For 10 crystals of space group R-3m, we calculated maximum zone-centre phonon frequency without LO shift, density of states near the Fermi level and minimum optical phonon frequency with PBE, using the unnamed plane-wave code. The results are given in the following table.

```
crystal	max. phonon at Γ, no LO shift (cm⁻¹)	DOS within 0.2 eV of the Fermi level (states/eV per atom)	min. optical phonon at Γ (cm⁻¹)
TaW3	210.1	0.4	139
In2Ni3Cu3	214.0	0.6	45
AlAuTe2	237.7	0.5	51
MgAl	298.9	0.4	149
MgGa2P2	308.7	0.1	85
TiNbN2	544.5	0.4	127
HfNbO4	568.0	1.0	94
TiMoN2	576.5	0.6	123
Al4SiC2	803.6	0.2	140
Al2NiB6	931.7	0.3	-98
```

Comparing the maximum zone-centre phonon frequency without LO shift with the density of states near the Fermi level across the table reveals no consistent pattern. Of all entries, MgGa2P2 shows the lowest density of states near the Fermi level, 0.1 states/eV per atom, and HfNbO4 the highest, 1.0 states/eV per atom.

A few frequencies in this table may be negative. These are imaginary frequencies, and their presence means the structure would not remain stable in the form shown.